Defect formation energy and density of states near the Fermi level of point defects in crystals that contain germanium

Here we collect the defect formation energy and density of states near the Fermi level of 13 point defects in crystals that contain germanium. Every value was calculated with PBEsol, using GPAW.

```
crystal     crystal structure                                                      defect  defect formation energy (eV)  DOS within 0.4 eV of the Fermi level (states/eV per atom)
Y5Ge3                P6_3/mcm                            Y interstitial, cell of 33 atoms                         4.578                                                       0.78
SrPd2Ge2               I4/mmm                                Pd vacancy, cell of 24 atoms                         1.546                                                       0.54
Mo3Ge                   Pm-3n                                Ge vacancy, cell of 31 atoms                         3.179                                                       0.50
Sr2Al2GaGe               Pmm2        Al vacancy (next to 2 Ga and 1 Ge), cell of 23 atoms                         1.467                                                       0.49
Sr2LiGe3                 Pnnm           Li-on-Ge antisite (4-fold site), cell of 48 atoms                         1.316                                                       0.29
SiGe2Pb                   R3m        Ge vacancy (next to 3 Pb and 1 Si), cell of 27 atoms                         0.133                                                       0.25
SiGe2C                 Pmn2_1                            H interstitial, cell of 33 atoms                         0.280                                                       0.25
W2Si3Ge                  Amm2  Si-on-W antisite (next to 2 Ge and 8 Si), cell of 36 atoms                         4.382                                                       0.24
Pt2SiGe                  Pmma                         Si-on-Ge antisite, cell of 32 atoms                        -0.545                                                       0.19
MoSiGe                   I4mm                         Ge-on-Si antisite, cell of 27 atoms                         0.497                                                       0.18
Si5Ge3C2                  R3m                            H interstitial, cell of 31 atoms                        -0.136                                                       0.15
Ge3Pb                   P-4m2                         Ge-on-Pb antisite, cell of 32 atoms                         0.153                                                       0.13
Si4Ge3C                 P-43m                          Ge-on-C antisite, cell of 64 atoms                        -1.459                                                       0.10
```

A higher defect formation energy mostly goes with a higher density of states near the Fermi level here, although the trend is not strict. Not all crystals follow this pattern. The defect formation energy is higher for the Si-on-W antisite in W2Si3Ge (4.382 eV) than for the Al vacancy in Sr2Al2GaGe (1.467 eV), whereas the density of states near the Fermi level of the Si-on-W antisite in W2Si3Ge (0.24 states/eV per atom) is lower than that of the Al vacancy in Sr2Al2GaGe (0.49 states/eV per atom). Taking the 7 crystals that contain silicon on their own, their density of states near the Fermi level averages 0.19 states/eV per atom. For the remaining crystals the mean is 0.46 states/eV per atom. The defects are neutral, and their energies are given for atoms exchanged with the pure elements.